VASP calculations with PBEsol supplied the minimum direct gap and mean nearest-neighbour distance of the 15 crystals that contain sulfur tabulated below. Unlike the other columns, the mean atomic mass requires no calculation beyond the formula.

```
crystal,structure,minimum direct gap (eV),mean atomic mass (u),mean nearest-neighbour distance (Å)
Cu2S,R-3m,0.78,53,2.1793
Ag5S4NCl2,Amm2,0.82,63,2.2044
GeS2,P6_222,1.00,46,2.2384
AgHgPS3,Cc,1.18,73,2.2454
Au2GeS3,Cc,0.34,94,2.2736
ZrZnCu2S4,I-42m,1.06,51,2.3045
LiGaS2,I-42d,3.03,35,2.3115
HfCd2Cu4SnS8,Amm2,0.40,65,2.3323
Zn4Se3S,Pm,1.38,66,2.3820
Zn5PbSe4S2,Cm,1.50,76,2.4107
MgTiSb2S6,R3,0.81,51,2.4760
MgHgS2,P3m1,0.74,72,2.4790
ZrS2,Fd-3m,0.28,52,2.5509
Sc2PbS4,Pnma,1.63,61,2.6124
LaLuS3,Pnma,2.09,82,2.6604
```

Between ZrS2, at 0.28 eV, and LiGaS2, at 3.03 eV, lie all other minimum direct gaps of the table. Sorting the table by mean nearest-neighbour distance does not bring the minimum direct gaps into any clear order. ZrZnCu2S4 and LiGaS2 have nearly the same mean nearest-neighbour distance, 2.3045 Å and 2.3115 Å, but clearly different minimum direct gaps, 1.06 eV and 3.03 eV.

Whether each of these crystals can actually be made is not shown by such calculations. Some of them exist only on paper.